Using VASP and PBEsol, the substitution energy, distance to the site's neighbours and change in volume per atom were calculated for 9 silicon-doped crystals, as listed in the table below.

```
crystal      crystal structure                      defect  substitution energy (eV)  mean distance to neighbours (Å)  change in volume (%)
BN                 zinc blende  Si-doped, cell of 54 atoms                     11.63                           1.8197                  3.83
Li3BN2                P4_2/mnm  Si-doped, cell of 24 atoms                      2.79                           1.6408                  5.43
Ga2InP3                   P3m1  Si-doped, cell of 24 atoms                      1.18                           2.3105                 -0.23
Y2H2C                    P-3m1  Si-doped, cell of 30 atoms                      0.62                           2.7272                  3.60
AlFeBi2O6                   R3  Si-doped, cell of 40 atoms                      0.59                           1.8188                 -0.57
Al2In2SbAs3                R3m  Si-doped, cell of 32 atoms                      0.39                           2.5134                 -2.04
Al7Ga                     Cmmm  Si-doped, cell of 32 atoms                      0.26                           2.8233                 -0.63
MgAl3                     Cmmm  Si-doped, cell of 32 atoms                      0.19                           2.8939                 -0.66
Zr2Ga                   I4/mcm  Si-doped, cell of 24 atoms                     -1.02                           2.7907                 -0.55
```

The largest distance to the site's neighbours belongs to Si-doped MgAl3, and the smallest to Si-doped Li3BN2. The distance to the site's neighbours mostly falls as the substitution energy rises. Si-doped Ga2InP3 and Si-doped AlFeBi2O6 go against this: Si-doped Ga2InP3 has a substitution energy of 1.18 eV and Si-doped AlFeBi2O6 one of 0.59 eV, but the distance to the site's neighbours is 2.3105 Å for Si-doped Ga2InP3 and 1.8188 Å for Si-doped AlFeBi2O6, so that of Si-doped Ga2InP3 is larger.